## Computed bulk modulus, band gap and volume per atom for a set of crystals of space group Fm-3m

For 14 crystals of space group Fm-3m, the bulk modulus, band gap and volume per atom were calculated with PBEsol in GPAW 26.7.0, and the table gathers the results. Mean atomic masses are fixed by the formula alone and are not outputs of the calculations.

```
crystal     mean atomic mass (u)  bulk modulus (GPa)  band gap (eV)  volume per atom (Å³)
Cs3Rb                        121                2.29            0.0                 101.3
Pd6SnPb                      121              169.35            0.0                  16.1
Cs2InAgBr6                    97               28.84            0.0                  32.5
Cs2InAgCl6                    70               32.99            0.8                  27.9
Zn6Mo                         70              110.80            0.0                  15.5
CsGaCl3                       62               25.44            1.2                  27.7
Cs2InAgF6                     60               49.90            1.9                  18.3
Cs2NaScCl6                    55               22.79            4.0                  28.2
In2SnF6                       51               19.50            3.1                  17.5
Cs2MnF6                       48               17.87            2.5                  19.5
Rb2KAsF6                      40               36.46            4.5                  18.6
K2NaInF6                      33               42.73            5.4                  15.8
Li3Ag                         32               28.38            0.0                  16.4
SrMgTi2O6                     30              190.16            1.9                  11.5
```

At the top stands SrMgTi2O6, whose bulk modulus of 190.16 GPa is the highest in the table. At the other end lies Cs3Rb, at 2.29 GPa. A higher bulk modulus generally goes with a smaller volume per atom here, although individual crystals may not follow it. Cs2InAgCl6 and In2SnF6 do not fit the pattern. The bulk modulus of Cs2InAgCl6, 32.99 GPa, is higher than that of In2SnF6, 19.50 GPa, but its volume per atom is larger: 27.9 Å³ versus 17.5 Å³. Cs2InAgBr6 and Cs2MnF6 likewise do not follow the rule. The bulk modulus of Cs2InAgBr6 is 28.84 GPa and thus higher than that of Cs2MnF6 at 17.87 GPa, whereas the volume per atom of Cs2InAgBr6, 32.5 Å³, is larger than that of Cs2MnF6, 19.5 Å³. Down a group, the bulk modulus declines at each step in this series: Cs2InAgF6 49.90 GPa, Cs2InAgCl6 32.99 GPa, Cs2InAgBr6 28.84 GPa.